The table below lists the net spin moment per atom and density of states near the Fermi level of 14 crystals that contain oxygen, all calculated with PBEsol in SIESTA 5.4.2. All structures were relaxed with PBE before these calculations.

| crystal | structure | net moment per atom (μB) | DOS within 0.2 eV of the Fermi level (states/eV per atom) |
|---|---|---|---|
| TiNbPb2O6 | P4/mmm | 0.000 | 0.25 |
| ZnCu2SiO4 | P-3m1 | 0.000 | 0.38 |
| La2ScTiO6 | P4/mmm | 0.028 | 0.48 |
| KLaRu2O6 | P4/mmm | 0.090 | 0.73 |
| GaInCuO4 | R3m | 0.144 | 0.33 |
| KScRu2O6 | Amm2 | 0.150 | 0.66 |
| LaYTi2O6 | Pm | 0.199 | 0.32 |
| Sr2HfRuO6 | I4/m | 0.199 | 0.28 |
| Sr2ZrRuO6 | I4/m | 0.199 | 0.27 |
| Sr2TiRuO6 | I4/m | 0.199 | 0.30 |
| Ca2TiCrO6 | P4/mmm | 0.200 | 0.30 |
| BaRuO3 | cubic perovskite | 0.335 | 0.60 |
| Fe2O3 | R-3c | 0.607 | 1.07 |
| FeCuSeO | P3m1 | 1.074 | 0.64 |

No consistent trend links the density of states near the Fermi level to the net spin moment per atom in these data.